### Table: densities of states near the Fermi level of crystals of space group P2/m

We calculated densities of states near the Fermi level for 15 crystals of space group P2/m. The method was LDA (VWN) and the program was FLEUR MaX-R8.1. The results are collected in the table below. The crystal structures were relaxed beforehand with PBE+D3(BJ), a different method from the one used for these values. Unlike the other columns, the mean atomic mass was not computed. It is simply read off from the formula.

| crystal | mean atomic mass (u) | DOS within 0.2 eV of the Fermi level (states/eV per atom) |
|---|---|---|
| TiVTe4 | 101.53 | 0.708 |
| NbPtSe2S2 | 85.01 | 0.649 |
| NiSbTe4 | 115.14 | 0.596 |
| HfMoSe4 | 98.39 | 0.590 |
| TaPtSe4 | 115.32 | 0.553 |
| TaPtS4 | 84.05 | 0.551 |
| VPtSe2S2 | 78.01 | 0.488 |
| NiPdTe4 | 112.59 | 0.485 |
| TaSnSe4 | 102.59 | 0.438 |
| VPtS4 | 62.38 | 0.437 |
| HfNbSe4 | 97.88 | 0.430 |
| PtSnTe4 | 137.36 | 0.380 |
| NbGaSe4 | 79.75 | 0.363 |
| HfTaSe4 | 112.55 | 0.361 |
| ZrHfTe2Se2 | 113.81 | 0.228 |

We find no clear trend connecting density of states near the Fermi level and mean atomic mass for these crystals. For the density of states near the Fermi level, the two ends of the range are TiVTe4 and ZrHfTe2Se2. TiVTe4 sits at the top with 0.708 states/eV per atom, and ZrHfTe2Se2 sits at the bottom with 0.228 states/eV per atom. It helps to look at a subset. Among the crystals, 4 contain hafnium. Their mean density of states near the Fermi level is 0.402 states/eV per atom, against 0.513 states/eV per atom for the remaining ones.